**Calculated surface energy, maximum atomic spin moment and mean nearest-neighbour distance of films that contain iron**

The table below lists the surface energy, maximum atomic spin moment and mean nearest-neighbour distance of 9 films that contain iron, all calculated with PBE in VASP 6.6.1.

```
crystal	crystal structure	film	surface energy (J/m²)	max. spin moment of an atom (μB)	mean nearest-neighbour distance (Å)
DyFe2Ge2(100)	I4/mmm	4.0 Å	1.39	4.432	2.488
Fe2SiGe(100)	P2_1	9.1 Å	1.55	2.020	2.356
MnFeCoPt(110)	P4mm	4.1 Å	1.81	3.771	2.441
FeCo2Si(110)	Heusler	7.9 Å	1.90	2.925	2.385
FeNi4(100)	C2/m	10.8 Å	2.27	2.817	2.447
ZnFeNiSn(110)	P4mm	4.3 Å	0.69	2.531	2.484
FeCoB2(010)	Amm2	8.6 Å	3.18	2.071	1.938
FeSb2(010)	Pnnm	6.5 Å	0.93	1.720	2.554
FeTe(10-10)	NiAs type	3.6 Å	0.54	2.463	2.617
```

As a rule, though not always, a crystal with a larger mean nearest-neighbour distance has a lower surface energy. FeNi4(100) and Fe2SiGe(100) show that the rule can fail. The mean nearest-neighbour distance is larger for FeNi4(100) (2.447 Å) than for Fe2SiGe(100) (2.356 Å), whereas the surface energy is higher for FeNi4(100) (2.27 J/m²) than for Fe2SiGe(100) (1.55 J/m²).

If we separate the 3 crystals that contain cobalt from the others, their mean surface energy is 2.30 J/m² against 1.23 J/m². The surface energy ranges from 0.54 J/m² for FeTe(10-10) to 3.18 J/m² for FeCoB2(010).